Below are the density, lattice parameter a and density of states near the Fermi level of 6 crystals of space group P4/mmm that contain nitrogen. They were calculated, not measured. The method was LDA, and the program was GPAW. Unlike the other columns, the mean atomic mass is fixed by the formula.

| crystal | density (g/cm³) | a (Å) | DOS within 0.2 eV of the Fermi level (states/eV per atom) | mean atomic mass (u) |
|---|---|---|---|---|
| TiVCN | 5.8 | 2.946 | 0.51 | 31 |
| TiTaCN | 10.6 | 3.055 | 0.35 | 64 |
| Hf3TiN4 | 12.4 | 3.122 | 0.34 | 80 |
| ZrTaCN | 11.2 | 3.147 | 0.32 | 75 |
| HfTaCN | 14.6 | 3.134 | 0.31 | 96 |
| Cd3BN3 | 7.3 | 3.255 | 0.08 | 56 |

Sorted by density of states near the Fermi level, the table starts with Cd3BN3 at 0.08 states/eV per atom. It ends with TiVCN at 0.51 states/eV per atom. In most pairs of crystals, the one with the larger lattice parameter a has the lower density of states near the Fermi level.

ZrTaCN and HfTaCN go against this tendency. ZrTaCN has the larger lattice parameter a, 3.147 Å against 3.134 Å. Yet its density of states near the Fermi level is higher, 0.32 states/eV per atom against 0.31 states/eV per atom. The density of states near the Fermi level decreases at every step of the series TiTaCN 0.35 states/eV per atom, ZrTaCN 0.32 states/eV per atom, HfTaCN 0.31 states/eV per atom. Only one element is replaced, each time by the next one down its group.